I used FLEUR with LDA to calculate the minimum direct gaps of the 13 crystals of four elements in this table. The geometries come from an earlier relaxation with rVV10. Mean atomic mass is taken from the formula and is not an output of the runs.

```
crystal             minimum direct gap (eV)  mean atomic mass (u)
BaAlSiH (P3m1)                        1.124                  48.4
ZrSnSeS3 (P3m1)                       1.051                  64.2
W3MoSe2S6 (P3m1)                      0.954                  83.1
CaCdPF (P4/nmm)                       0.950                  50.6
ScGe2SbSe5 (P3m1)                     0.653                  78.5
WMoTe3S (P3m1)                        0.637                 115.8
GeSnBi4S8 (C2/m)                      0.522                  91.7
Pb4TeSeS2 (Pm)                        0.433                 137.4
SnBiSbS4 (R3m)                        0.432                  82.5
PbAs2Te2S2 (R-3m)                     0.315                  96.6
GeBi3SbTe7 (P3m1)                     0.297                 142.9
GeBi2Sb2Te7 (P3m1)                    0.240                 135.6
GeSnBi4Se8 (C2/m)                     0.209                 118.5
```

BaAlSiH has the largest minimum direct gap in the table, 1.124 eV, and GeSnBi4Se8 has the smallest minimum direct gap, 0.209 eV. Sorting by mean atomic mass roughly reverses the order by minimum direct gap, since higher mean atomic masses tend to come with smaller minimum direct gaps. One pair that does not fit is WMoTe3S (mean atomic mass 115.8 u, minimum direct gap 0.637 eV) and SnBiSbS4 (mean atomic mass 82.5 u, minimum direct gap 0.432 eV). The mean atomic mass of WMoTe3S is higher, and still its minimum direct gap is larger. Likewise, W3MoSe2S6 does not follow the trend when set against ScGe2SbSe5: with 83.1 u its mean atomic mass is higher than the 78.5 u of ScGe2SbSe5, and still its minimum direct gap is larger (0.954 eV vs. 0.653 eV).